Young's modulus, mean nearest-neighbour distance and Debye temperature of crystals of space group I4/mmm: calculated values

We consider 14 crystals of space group I4/mmm. For each of them, Young's modulus, mean nearest-neighbour distance and Debye temperature were calculated with PET-OMat-S, using UPET.

```
crystal	Young's modulus (GPa)	mean nearest-neighbour distance (Å)	elastic Debye temperature (K)
CoNi2Ge6	87	2.4561	279.52
Ni2Cu2Ir	187	2.5057	351.34
ThAl8Ni4	195	2.6071	492.67
Al2Ni5Cu	216	2.5085	492.71
HfTi5Cr2N8	342	2.0677	693.58
Pd3Ru2Si10	34	2.4608	194.77
TiW2	159	2.7248	267.93
Al2Ni5Pt	219	2.5492	434.51
Nb5W2	82	2.8245	208.31
Fe2PdPt5	210	2.7584	295.78
Ti2AlCu	103	2.7667	370.33
Mn4Al3	263	2.4423	612.45
AgRu3	263	2.7119	398.49
Th2BiN2	92	2.6242	221.58
```

For HfTi5Cr2N8 the Debye temperature is 693.58 K, the highest value in the table. For Pd3Ru2Si10 it is 194.77 K, the lowest value. There is a general trend between the Debye temperature and the Young's modulus. It is not strict, but a higher Debye temperature mostly means a higher Young's modulus.

An example against the trend is Al2Ni5Cu compared with AgRu3. With 492.71 K against 398.49 K, Al2Ni5Cu has the higher Debye temperature. Its Young's modulus, however, is lower: 216 GPa against 263 GPa. Some crystals here contain aluminium, namely 5 of them. Their Debye temperature averages 480.53 K. The rest average 323.48 K.